### Results for crystals that contain tin: density, effective hole mass and effective electron mass

Using VASP at the PBEsol level, we calculated the density, effective hole mass and effective electron mass of 7 crystals that contain tin. The results are tabulated below.

| crystal | density (g/cm³) | hole mass (mₑ) | electron mass (mₑ) |
|---|---|---|---|
| SnPbO3 (Imma) | 9.19 | 1.55 | 0.9 |
| KYSn2O6 (I-42m) | 5.99 | 1.18 | 0.3 |
| Y3Sn6N11 (P4bm) | 5.89 | 1.36 | 0.2 |
| SnSiO4 (Pmmm) | 5.75 | 1.61 | 0.3 |
| Sn2IF3 (Cmcm) | 5.35 | 0.57 | 0.4 |
| K2Sn2Se5 (C2/c) | 4.40 | 0.87 | 0.2 |
| Li2SnPbI6 (P4/mmm) | 3.93 | 0.05 | 0.1 |

- The largest effective hole mass in the table belongs to SnSiO4, at 1.61 mₑ, and the smallest to Li2SnPbI6, at 0.05 mₑ.
- Sorting the table by density shows the effective hole mass generally increasing as well, with some exceptions.
- Compare KYSn2O6 with SnSiO4: the former has the higher density, at 5.99 g/cm³ against 5.75 g/cm³, but its effective hole mass of 1.18 mₑ is smaller than the 1.61 mₑ of SnSiO4.
- For the 3 entries that contain oxygen, the mean effective hole mass comes to 1.45 mₑ. For all other entries it is 0.71 mₑ.